The table below gives the calculated formation energy and elastic constant C11 of 8 crystals that contain tungsten, obtained with PET-MAD-S 1.6+D3(BJ) in UPET.

\begin{tabular}{lrrr}
\hline
crystal & structure & formation energy (eV/atom) & C11 (GPa) \\
\hline
WMoTe4 & P-6m2 & -0.1998 & 119 \\
WTeSe & P-6m2 & -0.3296 & 143 \\
WAsBr & P6\_3mc & -0.1764 & 159 \\
W2Mo2TeSe7 & P3m1 & -0.6238 & 166 \\
WSe2 & P6\_3/mmc & -0.6268 & 186 \\
WMoSe2S2 & P-6m2 & -0.8706 & 221 \\
WSeS & P-3m1 & -0.8119 & 222 \\
WS2 & P6\_3/mmc & -1.0106 & 263 \\
\hline
\end{tabular}

The formation energy ranges from −1.0106 eV/atom for WS2 to −0.1764 eV/atom for WAsBr. The formation energy generally runs against the elastic constant C11: where one is higher, the other is usually lower. Compare WAsBr and WMoTe4: 159 GPa against 119 GPa for the elastic constant C11, but −0.1764 eV/atom against −0.1998 eV/atom for the formation energy, so the formation energy of WAsBr is higher despite its higher elastic constant C11.